Formation energy and elastic constant C44 across crystals of two elements

In this section we look at 11 crystals of two elements, whose formation energy and elastic constant C44 were calculated with SevenNet-l3i5 in SevenNet and are given in the table below. Only the mean atomic mass stands apart from the calculated values, because it is determined by the formula.

```json
[
  {"crystal": "NbCu", "structure": "R-3m", "formation energy (eV/atom)": 0.3593, "mean atomic mass (u)": 78, "C44 (GPa)": 47},
  {"crystal": "SiSn", "structure": "wurtzite", "formation energy (eV/atom)": 0.1721, "mean atomic mass (u)": 73, "C44 (GPa)": 24},
  {"crystal": "Fe3Sb", "structure": "Cu3Au type", "formation energy (eV/atom)": 0.0877, "mean atomic mass (u)": 72, "C44 (GPa)": 35},
  {"crystal": "NiRu5", "structure": "P-3m1", "formation energy (eV/atom)": 0.0783, "mean atomic mass (u)": 94, "C44 (GPa)": 66},
  {"crystal": "Ni2Pd", "structure": "CdI2 type", "formation energy (eV/atom)": 0.0599, "mean atomic mass (u)": 75, "C44 (GPa)": 54},
  {"crystal": "Fe7Ru", "structure": "Im-3m", "formation energy (eV/atom)": 0.0373, "mean atomic mass (u)": 61, "C44 (GPa)": 114},
  {"crystal": "AlMo3", "structure": "Fm-3m", "formation energy (eV/atom)": -0.0896, "mean atomic mass (u)": 79, "C44 (GPa)": 35},
  {"crystal": "Ag2O", "structure": "Pn-3m", "formation energy (eV/atom)": -0.0942, "mean atomic mass (u)": 77, "C44 (GPa)": 1},
  {"crystal": "TiH2", "structure": "I4/mmm", "formation energy (eV/atom)": -0.4897, "mean atomic mass (u)": 17, "C44 (GPa)": 45},
  {"crystal": "ScPt", "structure": "CsCl type", "formation energy (eV/atom)": -1.2430, "mean atomic mass (u)": 120, "C44 (GPa)": 36},
  {"crystal": "TiO2", "structure": "rutile", "formation energy (eV/atom)": -3.0173, "mean atomic mass (u)": 27, "C44 (GPa)": 101}
]
```

The mean atomic mass does not appear to follow the elastic constant C44 in any clear way across this table.